The table below lists gap between filled and empty levels and maximum atomic spin moment for 8 point defects in crystals that contain chlorine. All values are calculated, using PBE in Quantum ESPRESSO 7.5. Before these runs, the structures were relaxed with a different method, PBEsol.

```
crystal   crystal structure                                                                defect  gap between filled and empty levels (eV)  max. spin moment of an atom (μB)
LiCl              rock salt                                      H interstitial, cell of 33 atoms                                     1.770                               0.6
BaCSNCl              P2_1/m                                                              12.5% As                                     0.831                               0.2
K2PdCl4              P4/mmm                                            Sb-doped, cell of 28 atoms                                     0.466                               0.3
Sr2NCl                 R-3m  Sr vacancy, +1% biaxial strain in the (0001) plane, cell of 27 atoms                                     0.258                               0.5
K6BrCl5                C2/m                                                                 20% S                                     0.000                               0.8
Ca2NCl                 R-3m                                            Ge-doped, cell of 28 atoms                                     0.000                               0.3
PbCl2                     –                                                       12.5% Te, sheet                                     0.000                               0.4
Rb2PtCl6              Fm-3m                                                              16.7% Se                                     0.000                               0.4
```

In this set, gap between filled and empty levels and maximum atomic spin moment look unrelated.